## Table of formation energy and volume per atom for crystals that contain aluminium

We calculated the formation energy and volume per atom of 11 crystals that contain aluminium with PBEsol, using VASP, and the results are given below.

| crystal | structure | formation energy (eV/atom) | volume per atom (Å³) |
|---|---|---|---|
| AlInCu2O4 | P-3m1 | -1.57 | 11.762 |
| Sc4AlGa2InN8 | Cm | -1.19 | 10.601 |
| V4AlN3 | P6_3/mmc | -1.06 | 10.103 |
| Al4CoNiIr2 | P4/mmm | -0.77 | 12.616 |
| Al2Pt9Ge | P-3m1 | -0.58 | 14.656 |
| LaZn2AlAs | P4/nmm | -0.47 | 19.797 |
| Al2Ga2As3P | R3m | -0.40 | 22.155 |
| AlGa6As3P4 | R3m | -0.38 | 21.219 |
| AlAg | Fd-3m | 0.08 | 16.683 |
| AlInB10As12 | Cm | 0.11 | 15.376 |
| AlSbAsN | R3m | 0.35 | 20.179 |

The lowest formation energy in the table belonged to AlInCu2O4 (-1.57 eV/atom), the highest to AlSbAsN (0.35 eV/atom). Crystals with a larger volume per atom mostly had a higher formation energy as well. One exception was Al2Ga2As3P: its volume per atom was larger than that of AlInB10As12 (22.155 Å³ against 15.376 Å³), yet its formation energy was lower (-0.40 eV/atom against 0.11 eV/atom). Taken as a group, the 5 crystals that contain arsenic averaged -0.16 eV/atom in formation energy, the remaining ones -0.85 eV/atom.